**Worked example: Poisson's ratio, volume per atom and shear modulus of crystals of space group Cm**

Below are 14 crystals of space group Cm. For each one the Poisson's ratio, volume per atom and shear modulus were calculated with PBEsol, using the unnamed plane-wave code.

| crystal | Poisson's ratio | volume per atom (Å³) | shear modulus (GPa) |
|---|---|---|---|
| Mg2ZnHgTe3S | 0.342 | 29.35 | 15.56 |
| MgCd2Hg3S6 | 0.373 | 24.64 | 16.57 |
| ZnCd3Te2SeS | 0.348 | 28.51 | 16.97 |
| Sn4Se5S3 | 0.240 | 25.20 | 23.23 |
| CdCu2SiTe3Se | 0.324 | 25.86 | 23.52 |
| Zn3In3As2PTe3 | 0.297 | 27.60 | 25.34 |
| Zn3Al3SbAs2Se3 | 0.284 | 23.61 | 31.97 |
| AlIn5As2P4 | 0.289 | 25.33 | 32.28 |
| BaSr3CaO5 | 0.258 | 16.95 | 52.73 |
| TaNbGa2O8 | 0.343 | 12.45 | 64.75 |
| ScAl3Ga2N6 | 0.298 | 11.35 | 85.82 |
| AlGaInN3 | 0.282 | 12.26 | 88.07 |
| Nb2As3P | 0.220 | 17.24 | 98.54 |
| Ni3PtW | 0.324 | 12.28 | 109.54 |

Of all the crystals, Mg2ZnHgTe3S has the largest volume per atom. It is 29.35 Å³. At the other end stands ScAl3Ga2N6, with 11.35 Å³. Sort the crystals by shear modulus. The volume per atom then mostly falls. So a higher shear modulus tends to mean a smaller volume per atom. Zn3In3As2PTe3 has a higher shear modulus than MgCd2Hg3S6 (25.34 GPa against 16.57 GPa). Yet its volume per atom is larger: 27.60 Å³ against 24.64 Å³. 3 crystals in the table contain gallium. Their mean volume per atom is 12.02 Å³. The other crystals have a mean volume per atom of 23.32 Å³.